How crystals of four elements compare: density and minimum direct gap

Below are calculated density and minimum direct gap for 9 crystals of four elements. The calculations used PBEsol and ran in VASP 6.6.1. Unlike the other values, the mean atomic mass is fixed by the formula alone.

```
crystal,mean atomic mass (u),density (g/cm³),minimum direct gap (eV)
Li2MgZrO4 (I-4m2),24,4.078,3.3
Al2GaInO6 (P-6m2),33,5.099,2.0
YAl3InN5 (Imm2),35,5.650,1.5
Sr2SeSO6 (Pm),38,4.375,3.7
YSc2In2N5 (I4mm),48,6.383,0.5
KGe2BiO6 (I-42m),49,7.406,1.2
Zr2GaAuO6 (Pmm2),55,6.657,0.6
Al4BiSbP2 (Pmm2),63,4.150,0.2
Cs2InCuCl6 (P-3m1),66,3.955,1.0
```

The minimum direct gap ranges from 0.2 eV for Al4BiSbP2 up to 3.7 eV for Sr2SeSO6. The mean atomic mass and the minimum direct gap tend to move in opposite directions. Where the mean atomic mass is higher, the minimum direct gap is usually smaller. The tendency does not hold for Sr2SeSO6 and Al2GaInO6. With 38 u against 33 u, Sr2SeSO6 has the higher mean atomic mass, but with 3.7 eV against 2.0 eV, its minimum direct gap is larger. Cs2InCuCl6 breaks the pattern too when set beside YSc2In2N5. It has the higher mean atomic mass of the two, 66 u against 48 u. Its minimum direct gap of 1.0 eV is still larger than the 0.5 eV found for YSc2In2N5. 5 crystals in the table contain oxygen. Their mean minimum direct gap is 2.2 eV. For the rest, it is 0.8 eV.